### Crystals that contain arsenic and their minimum direct gaps

Below you'll find minimum direct gaps for 17 crystals that contain arsenic. These are calculated values. I used VASP 6.6.1 with MS2. I didn't relax the structures with the method used here. They had been relaxed with PBE beforehand. The mean atomic mass is not a result of the runs. It comes from the formula.

```
crystal       structure  mean atomic mass (u)  minimum direct gap (eV)
Ba2As2O5         P2_1/c                  56.1                     3.31
PbAs2O6           P-31m                  50.3                     2.68
CdAs2O6           P-31m                  39.8                     2.52
Al3InAs4            R3m                  61.9                     1.26
KNaGeAs2           Ima2                  56.9                     1.06
AlInAsP             R3m                  61.9                     1.04
Ga3As2P            P3m1                  65.0                     0.96
AlGa2As3           P3m1                  65.2                     0.90
Hg2As3I            C2/c                 125.5                     0.89
Na2Mn2AsP          P4mm                  43.6                     0.83
V2MnCoAs2           R3m                  60.9                     0.59
Al2Ga3Sb2As3      I-4m2                  73.1                     0.56
Ga3In2As3P2        Imm2                  72.6                     0.48
In3AsP2            Imm2                  80.2                     0.48
CaCd2As2          P-3m1                  82.9                     0.45
AlGaIn2As4           Cm                  78.3                     0.41
In2AsP           P2_1/m                  83.9                     0.36
```

For minimum direct gap, Ba2As2O5 is at the top with 3.31 eV. In2AsP is at the bottom with 0.36 eV. If you sort by mean atomic mass, the minimum direct gap mostly drops as you go. A higher mean atomic mass tends to mean a smaller minimum direct gap. The trend breaks for Al3InAs4 and Na2Mn2AsP. Their mean atomic masses are 61.9 u and 43.6 u, their minimum direct gaps 1.26 eV and 0.83 eV. So Al3InAs4 has the higher mean atomic mass but a larger minimum direct gap.